### Crystals that contain tin: mean nearest-neighbour distance and elastic constant C11 from calculation

The values in the table are the mean nearest-neighbour distance and elastic constant C11 of 10 crystals that contain tin, each calculated with optB88-vdW in SIESTA.

```
crystal               mean nearest-neighbour distance (Å)  C11 (GPa)
Mg2Sn (antifluorite)                               2.9473       75.1
LiMgAgSn (F-43m)                                   2.9261       55.3
Pt3Sn (Cu3Au type)                                 2.8855      257.9
Sr3SnO (Pm-3m)                                     2.7849       98.8
NiSn (CsCl type)                                   2.7689      157.8
SnS2 (P6_3mc)                                      2.6374      114.3
CdSnP2 (I-42d)                                     2.5824       80.7
Cd3SnO (Pm-3m)                                     2.5499       73.7
SnO (P4/nmm)                                       2.2836       85.0
Rb2Sn2O5 (P4/mmm)                                  2.2622      128.6
```

In this table, the elastic constant C11 and the mean nearest-neighbour distance showed no clear relation to each other. No crystal in the table exceeded the elastic constant C11 of Pt3Sn, which came to 257.9 GPa, and none fell below the 55.3 GPa of LiMgAgSn.